**Table of band gaps for crystals of space group R3m that contain sulfur**

The table below lists the band gaps of 13 crystals of space group R3m that contain sulfur, as I calculated them with r2SCAN in VASP. All calculations start from structures that I relaxed earlier with PBEsol. The column with the mean atomic mass is taken from the formula, not from the calculations.

| crystal | band gap (eV) | mean atomic mass (u) |
|---|---|---|
| Mg2Cd5S7 | 1.9 | 59.65 |
| Mg5TeS4 | 1.8 | 37.74 |
| Cd3GeS4 | 0.0 | 67.26 |
| Zn3Hg2Se3S2 | 0.3 | 89.84 |
| Cd3PbS4 | 1.8 | 84.08 |
| MgCd3Te2S2 | 0.6 | 85.11 |
| Cd3Hg2SeS4 | 0.3 | 94.56 |
| Zn4PbS5 | 0.9 | 62.90 |
| CdZnS2 | 1.9 | 60.48 |
| ZnHgSeS | 0.7 | 94.25 |
| Mg2SeSO2 | 0.0 | 31.94 |
| Be3Hg2Se3S2 | 0.2 | 72.92 |
| Hg3PbS4 | 0.5 | 117.15 |

There is no clear tendency linking the mean atomic mass with the band gap among these crystals. In mean atomic mass, Cd3PbS4 and MgCd3Te2S2 are almost equal, at 84.08 u and 85.11 u. In band gap they are not, at 1.8 eV and 0.6 eV.